Net spin moments per atom of crystals that contain nickel

For 10 crystals that contain nickel, the net spin moments per atom were calculated with r2SCAN using VASP and are given below. The crystal structures had previously been relaxed with PBE+U. No calculation is involved in the mean atomic mass, which is given by the formula of each crystal.

```json
[
  {"crystal": "La4Co2NiO10 (I4/mmm)", "net moment per atom (μB)": 0.118, "mean atomic mass (u)": 52.5},
  {"crystal": "CsHfNiF7 (Cmcm)", "net moment per atom (μB)": 0.200, "mean atomic mass (u)": 50.3},
  {"crystal": "KLaNiO3 (C2/m)", "net moment per atom (μB)": 0.000, "mean atomic mass (u)": 47.4},
  {"crystal": "VNiSb2O6 (P2_1/c)", "net moment per atom (μB)": 0.299, "mean atomic mass (u)": 44.9},
  {"crystal": "Rb3Ni2F7 (I4/mmm)", "net moment per atom (μB)": 0.000, "mean atomic mass (u)": 42.2},
  {"crystal": "Sr2ScNiO5 (Ima2)", "net moment per atom (μB)": 0.000, "mean atomic mass (u)": 39.9},
  {"crystal": "Ni2Se3O8 (C2/c)", "net moment per atom (μB)": 0.000, "mean atomic mass (u)": 37.1},
  {"crystal": "K2Nb4Ni2O13 (C2/m)", "net moment per atom (μB)": 0.191, "mean atomic mass (u)": 36.9},
  {"crystal": "KZn3NiF9 (P-6c2)", "net moment per atom (μB)": 0.143, "mean atomic mass (u)": 33.2},
  {"crystal": "K2FeNiF6 (Pbam)", "net moment per atom (μB)": 0.000, "mean atomic mass (u)": 30.7}
]
```

Ni2Se3O8 and K2Nb4Ni2O13 have nearly the same mean atomic mass (37.1 u and 36.9 u), but clearly different values of net spin moment per atom (0.000 μB and 0.191 μB). No clear relation between the mean atomic mass and the net spin moment per atom is apparent in this table.